### Calculated volume per atom and density of crystals of space group Pmn2_1

Calculations with LDA in SIESTA provide the volume per atom and density of the 10 crystals of space group Pmn2_1 shown in the table below. The mean atomic mass given in the table is not a result of the calculations but follows directly from the formula.

| crystal | mean atomic mass (u) | volume per atom (Å³) | density (g/cm³) |
|---|---|---|---|
| NbBiTe4 | 135.38 | 30.19 | 7.4 |
| Ga2In4Sb3As3 | 99.06 | 29.00 | 5.7 |
| Pb2SeS | 131.36 | 26.69 | 8.2 |
| Cu2ZnSnS4 | 54.93 | 18.97 | 4.8 |
| WMoS4 | 68.01 | 17.12 | 6.6 |
| Pt2SiGe | 122.72 | 15.36 | 13.3 |
| Pd2SiGe | 78.39 | 14.92 | 8.7 |
| Ni2SiGe | 54.53 | 12.22 | 7.4 |
| CoNiSi2 | 43.45 | 11.36 | 6.3 |
| NbRuO4 | 43.00 | 10.86 | 6.6 |

In general, the volume per atom increases with the mean atomic mass, although the correspondence is not strict. Pt2SiGe departs from this tendency. Its mean atomic mass is higher than that of Cu2ZnSnS4 (122.72 u against 54.93 u), yet its volume per atom is smaller (15.36 Å³ against 18.97 Å³). Of the crystals in the table, 4 contain silicon. Their mean volume per atom is 13.46 Å³, while that of the remaining crystals is 22.14 Å³.